The table lists the volume per atom, lattice parameter c, formation energy and elastic constant C13 of 8 crystals of space group R3c, calculated with SevenNet-0+D3(BJ) in SevenNet.

| crystal | volume per atom (Å³) | c (Å) | formation energy (eV/atom) | C13 (GPa) |
|---|---|---|---|---|
| NaVS3 | 19.55 | 16.4202 | -0.7768 | 41.64 |
| ZrCdO3 | 13.29 | 14.6251 | -2.4677 | 116.80 |
| NaSbS3 | 22.63 | 16.6721 | -0.4265 | 33.18 |
| HfCdO3 | 12.87 | 14.3904 | -2.6183 | 120.02 |
| CdTiO3 | 11.49 | 13.7301 | -2.3233 | 79.90 |
| ScAlO3 | 9.84 | 13.2244 | -3.3736 | 114.70 |
| NaTaS3 | 21.12 | 16.9976 | -1.0417 | 34.27 |
| NaNbS3 | 21.63 | 17.2832 | -0.9782 | 38.04 |

HfCdO3 has the highest elastic constant C13, at 120.02 GPa. NaSbS3 has the lowest, at 33.18 GPa. Crystals with a higher formation energy mostly have a lower elastic constant C13.

NaVS3 and NaTaS3 break the pattern. NaVS3 has the higher formation energy, -0.7768 eV/atom to -1.0417 eV/atom, but its elastic constant C13 is higher, 41.64 GPa to 34.27 GPa. Crystals that contain sulfur (4 of them) average 36.78 GPa in elastic constant C13, compared with 107.86 GPa for the remaining entries.